**Table of maximum shift of a host atom, defect formation energy and outward shift of the neighbours for zirconium vacancies**

The table below lists maximum shift of a host atom, defect formation energy and outward shift of the neighbours for 7 zirconium vacancies. These are calculated values, obtained with PBEsol using VASP.

| crystal | crystal structure | defect | max. shift of a host atom (Å) | defect formation energy (eV) | mean outward shift of neighbours (Å) |
|---|---|---|---|---|---|
| ZrSi2 | Cmcm | Zr vacancy, cell of 29 atoms | 0.215 | 1.6 | -0.13 |
| ZrSi | Cmcm | Zr vacancy, cell of 23 atoms | 0.092 | 2.0 | -0.06 |
| ZrCu5 | F-43m | Zr vacancy, cell of 23 atoms | 0.041 | 3.3 | 0.00 |
| ZrSiS | Cmme | Zr vacancy, +1.6% biaxial strain in the (110) plane, cell of 23 atoms | 0.122 | 4.8 | 0.00 |
| Zr3SiO8 | P-43m | Zr vacancy, cell of 47 atoms | 0.257 | 16.4 | 0.01 |
| ZrSe2 | Pca2_1 | Zr vacancy, cell of 23 atoms | 0.654 | 2.0 | 0.13 |
| ZrNbO4 | P-4m2 | Zr vacancy, cell of 23 atoms | 0.298 | 4.7 | 0.29 |

Of all the entries, the Zr vacancy in ZrSe2 comes out with the largest maximum shift of a host atom (0.654 Å) and the Zr vacancy in ZrCu5 with the smallest (0.041 Å). On the whole, the maximum shift of a host atom rises along with the outward shift of the neighbours: where the outward shift of the neighbours is larger, the maximum shift of a host atom is usually larger too. The trend does not hold everywhere. The Zr vacancy in ZrCu5 has a larger outward shift of the neighbours than the Zr vacancy in ZrSi2 (0.00 Å vs. -0.13 Å), and still its maximum shift of a host atom (0.041 Å) is smaller than that of the Zr vacancy in ZrSi2 (0.215 Å).

All defects here are neutral. Their energies refer to atoms exchanged with the pure elements.